### Calculated band gaps for crystals that contain oxygen

Here we look at 11 crystals that contain oxygen. Their band gaps were calculated with HSE12s, using the unnamed code, and are given in the table. We did not relax the structures in this step. They had already been relaxed with HSE06. We did not need any calculation for the mean atomic mass, because it comes straight from the formula.

| crystal | structure | band gap (eV) | mean atomic mass (u) |
|---|---|---|---|
| Ca2SnO4 | Pbam | 4.8 | 38 |
| Ba3Ti2SnO9 | P-3m1 | 4.4 | 51 |
| MgVO3 | Cmcm | 5.0 | 25 |
| LaNbO4 | I4_1/a | 6.2 | 49 |
| Ba3ZrTi2O9 | P-3m1 | 3.9 | 50 |
| TiO2 | I4_1/amd | 4.1 | 27 |
| ZrNiO3 | R-3 | 5.6 | 40 |
| ZrCdO3 | R-3 | 5.0 | 50 |
| MgZrO3 | R-3 | 6.6 | 33 |
| ZnGeO3 | Pnma | 4.5 | 37 |
| ZrCoO3 | R-3 | 5.3 | 40 |

- The largest band gap we found belongs to MgZrO3, at 6.6 eV. The smallest belongs to Ba3ZrTi2O9, at 3.9 eV.
- We looked for a link between the band gap and the mean atomic mass, but in this table there is no clear one.
- For the 3 crystals in the table that contain titanium, the mean band gap comes to 4.1 eV. For all the others it is 5.4 eV.